The table lists the defect formation energy, maximum shift of a host atom, maximum gap near the Fermi level and outward shift of the neighbours of 9 cadmium vacancies in crystals that contain sulfur, as calculated at the PBE level with the unnamed code.

| crystal | crystal structure | defect | defect formation energy (eV) | max. shift of a host atom (Å) | max. gap near the Fermi level (eV) | mean outward shift of neighbours (Å) |
|---|---|---|---|---|---|---|
| Zn4Cd2Te3S3 | Cm | Cd vacancy (next to 2 S and 2 Te), cell of 35 atoms | 1.8 | 1.0 | 0.60 | −0.371 |
| MgCd2Te2S | I-4m2 | Cd vacancy, cell of 29 atoms | 2.7 | 0.8 | 0.91 | −0.327 |
| MgCd4Te4S | Cm | Cd vacancy (site 4 of 4), cell of 29 atoms | 2.7 | 0.3 | 0.86 | −0.254 |
| Zn4Cd4Te7S | Cm | Cd vacancy (site 3 of 4), cell of 31 atoms | 2.2 | 0.7 | 0.79 | −0.200 |
| Cd5Se4S | Imm2 | Cd vacancy (next to 4 Se), cell of 29 atoms | 3.4 | 0.2 | 0.70 | −0.183 |
| Cd4Hg2Se5S | Cm | Cd vacancy (site 3 of 4), cell of 35 atoms | 3.2 | 0.2 | 0.24 | −0.129 |
| Cd4SeS3 | P3m1 | Cd vacancy (site 1 of 4), cell of 31 atoms | 3.8 | 0.2 | 1.00 | −0.076 |
| Cd6TeSe2S3 | Cm | Cd vacancy (site 6 of 6), cell of 35 atoms | 3.4 | 0.2 | 0.79 | −0.050 |
| MgCdS2 | P3m1 | Cd vacancy, cell of 35 atoms | 4.2 | 0.1 | 1.90 | −0.012 |

A tendency is observed for the maximum shift of a host atom to be smaller where the outward shift of the neighbours is larger. The Cd vacancy in Zn4Cd4Te7S goes against this: its outward shift of the neighbours is larger than that of the Cd vacancy in MgCd4Te4S (−0.200 Å against −0.254 Å), yet its maximum shift of a host atom is larger (0.7 Å against 0.3 Å). Only neutral defects are treated here, and the pure elements serve as the reservoir for exchanged atoms in the energies.